### Band gap and effective electron mass for a set of crystals of space group Fm-3m that contain oxygen

The following 9 crystals of space group Fm-3m that contain oxygen are listed with their band gap and effective electron mass, as calculated with PBEsol in the program GPAW 26.7.0.

| crystal | band gap (eV) | electron mass (mₑ) |
|---|---|---|
| Ca6TiO8 | 3.526 | 1.34 |
| Ba2LaAsO6 | 3.701 | 0.53 |
| LaLuAl2O6 | 3.199 | 0.48 |
| SrCaHf2O6 | 3.657 | 0.48 |
| Sr2ZrPbO6 | 2.799 | 0.38 |
| TiSnPb2O6 | 2.545 | 0.28 |
| HfSnPb2O6 | 2.500 | 0.28 |
| ZrSnPb2O6 | 2.449 | 0.27 |
| Mg2ZrSnO6 | 0.948 | 0.27 |

Replacing one element by the next member of its group sometimes raises and sometimes lowers the effective electron mass, as the series TiSnPb2O6 0.28 mₑ, ZrSnPb2O6 0.27 mₑ, HfSnPb2O6 0.28 mₑ shows. The band gap generally follows the effective electron mass. A larger effective electron mass usually comes with a larger band gap, though not in every case. The trend does not hold everywhere. Compared with Ba2LaAsO6, Ca6TiO8 has a larger effective electron mass (1.34 mₑ against 0.53 mₑ), but its band gap is smaller (3.526 eV against 3.701 eV). A mean effective electron mass of 0.28 mₑ is found for the 4 crystals that contain tin, against 0.64 mₑ for all other entries.